The density of states near the Fermi level, density and lattice parameter a given here for 7 crystals of the NiAs type were calculated, with rSCAN as the method and GPAW 26.7.0 as the code. The column with the mean atomic mass needs no calculation, since the formula fixes it.

\begin{tabular}{lrrrr}
\hline
crystal & mean atomic mass (u) & DOS within 0.2 eV of the Fermi level (states/eV per atom) & density (g/cm³) & a (Å) \\
\hline
TiSb & 85 & 0.844 & 6.430 & 4.040 \\
TiS & 40 & 0.629 & 4.492 & 3.265 \\
PtBi & 202 & 0.453 & 14.548 & 4.380 \\
PdBi & 158 & 0.434 & 11.538 & 4.269 \\
HfS & 105 & 0.288 & 10.326 & 3.334 \\
ZrN & 53 & 0.260 & 7.311 & 3.176 \\
AlAs & 51 & 0.149 & 4.684 & 3.760 \\
\hline
\end{tabular}

At the top of the range in lattice parameter a sits PtBi with 4.380 Å, and at the bottom ZrN with 3.176 Å. The mean atomic mass and the lattice parameter a broadly follow each other in this table: where one is higher, the other is mostly larger. Against the tendency, the lattice parameter a of HfS is smaller than that of TiSb (3.334 Å against 4.040 Å), even though HfS has the higher mean atomic mass (105 u against 85 u).